We computed volume per atom, minimum direct gap and formation energy with PBE in GPAW for 14 crystals that contain oxygen, and the table gives the results. The mean atomic mass column is not a result of the calculations but follows from the formula.

```
crystal     structure  volume per atom (Å³)  minimum direct gap (eV)  mean atomic mass (u)  formation energy (eV/atom)
ScAl3O6         P-3m1                  10.0                      4.1                    22                       −3.02
KNaTa2O6       P4/mmm                  12.9                      2.3                    52                       −2.63
Zn2CdO3          Imm2                  13.6                      0.2                    49                       −1.26
ZrHfPb2O6      P4/mmm                  14.5                      2.4                    78                       −2.45
SiCO4             I-4                  10.8                      7.1                    17                       −1.77
ZrSiO4       I4_1/amd                  11.2                      4.8                    31                       −3.09
SiGe6O8        P6_3mc                  16.9                      2.8                    39                       −1.45
NaCoO2          P-3m1                   9.9                      1.0                    28                       −1.24
SrHfAl2O6        Imm2                  10.7                      4.0                    42                       −2.99
ZrSiGe2O8        Immm                  10.2                      2.0                    33                       −2.18
LuTaO4          P-4m2                  11.5                      2.7                    70                       −3.00
ZrO2         P4_2/nmc                  11.5                      4.2                    41                       −3.42
BaZrSnPbO6      F-43m                  14.5                      3.1                    65                       −2.34
TiGeO4          P-4m2                  10.2                      1.9                    31                       −2.13
```

If you compare crystals two at a time, the one with the higher mean atomic mass mostly also has the larger volume per atom. Look at LuTaO4 and SiGe6O8 to see that the rule is not strict: LuTaO4 has a higher mean atomic mass (70 u against 39 u), but a smaller volume per atom (11.5 Å³ against 16.9 Å³). As a rule, PBE overestimates volumes slightly and so underestimates densities slightly.